## Crystals of three elements: volume per atom, density and formation energy

We ran PBE+D3 calculations in Quantum ESPRESSO 7.5 on 13 crystals of three elements, and the table shows the resulting volume per atom, density and formation energy. While the other values are calculated, the mean atomic mass is read off from the composition given by the formula.

```
crystal	structure	volume per atom (Å³)	density (g/cm³)	mean atomic mass (u)	formation energy (eV/atom)
Mg2SiO4	spinel	9.537	3.50	20.10	-2.85
MgZnTe2	P-4m2	30.765	4.65	86.22	-0.62
SrCuSb	half-Heusler	25.185	6.00	90.98	-0.53
K2AuP	Cmcm	27.923	4.55	76.53	-0.45
Na2AuP	Cmcm	21.055	5.40	68.48	-0.44
AlInP2	R3m	23.081	3.66	50.94	-0.42
Zn2AsI	P3m1	27.480	5.02	83.15	-0.34
Zn4HgTe5	Imm2	29.706	6.15	110.01	-0.34
Al2SbAs	P3m1	26.250	3.96	62.66	-0.28
ZnPbTe2	P-4m2	36.959	5.93	131.94	-0.24
HgZnTe2	P-4m2	31.734	6.82	130.29	-0.23
Ga2SbAs	P3m1	26.229	5.32	84.03	-0.21
AlSbP2	R3m	25.527	3.43	52.67	-0.08
```

The largest volume per atom in the table belongs to ZnPbTe2 (36.959 Å³), and the smallest to Mg2SiO4 (9.537 Å³). Crystals with a larger volume per atom mostly have a higher mean atomic mass as well, although the trend is not strict. The tendency does not hold for K2AuP and SrCuSb. Although the volume per atom of K2AuP is larger (27.923 Å³ against 25.185 Å³), its mean atomic mass is lower than that of SrCuSb (76.53 u against 90.98 u). Likewise, AlSbP2 has a larger volume per atom than Na2AuP, with 25.527 Å³ against 21.055 Å³, and still its mean atomic mass of 52.67 u is lower than the 68.48 u found for Na2AuP. The 4 crystals that contain tellurium have a mean volume per atom of 32.291 Å³, while the others average 23.585 Å³.